### Exercise on crystals that contain gallium: Debye temperature, bulk modulus, Young's modulus and volume per atom

For this exercise we calculated the Debye temperature, bulk modulus, Young's modulus and volume per atom of 12 crystals that contain gallium with PET-OMat-S, using UPET, and collected the results in the table.

\begin{tabular}{lrrrr}
\hline
crystal & elastic Debye temperature (K) & bulk modulus (GPa) & Young's modulus (GPa) & volume per atom (Å³) \\
\hline
Sc4AlGaN6 (C2/m) & 788.05 & 201.1 & 318.14 & 10.81 \\
AlGaRu4O8 (F-43m) & 332.47 & 191.4 & 92.15 & 11.02 \\
GaFeCo2 (Heusler) & 461.25 & 192.4 & 223.41 & 11.70 \\
NbGa2Ni9 (P4/mmm) & 462.36 & 189.9 & 232.39 & 11.72 \\
Sc3AlGa2N6 (Cm) & 517.92 & 129.1 & 145.25 & 12.65 \\
Sc5GaN6 (P-62m) & 602.72 & 160.8 & 189.39 & 13.26 \\
Lu5Y2GaN8 (P4/mmm) & 497.45 & 162.6 & 295.65 & 13.44 \\
Al3Ga (Cmmm) & 268.47 & 64.6 & 43.12 & 16.86 \\
Ga3AlAs4 (Pm-3m) & 267.59 & 67.9 & 70.74 & 19.30 \\
GaIn3S6 (R3) & 264.74 & 71.7 & 61.08 & 21.84 \\
GaAlSb2 (Pmn2\_1) & 259.41 & 45.5 & 69.68 & 30.14 \\
Ga2In2Te5S (Cm) & 160.77 & 18.4 & 30.95 & 34.06 \\
\hline
\end{tabular}

Crystals with a higher Debye temperature mostly have a higher Young's modulus as well, although this is a tendency rather than a strict rule. The tendency does not hold for Sc3AlGa2N6 and GaFeCo2. The Debye temperature of Sc3AlGa2N6 is higher, 517.92 K against 461.25 K, but its Young's modulus, 145.25 GPa, is lower than that of GaFeCo2, 223.41 GPa. Of the crystals in the table, Sc4AlGaN6 has the highest Debye temperature, 788.05 K, and Ga2In2Te5S has the lowest, 160.77 K.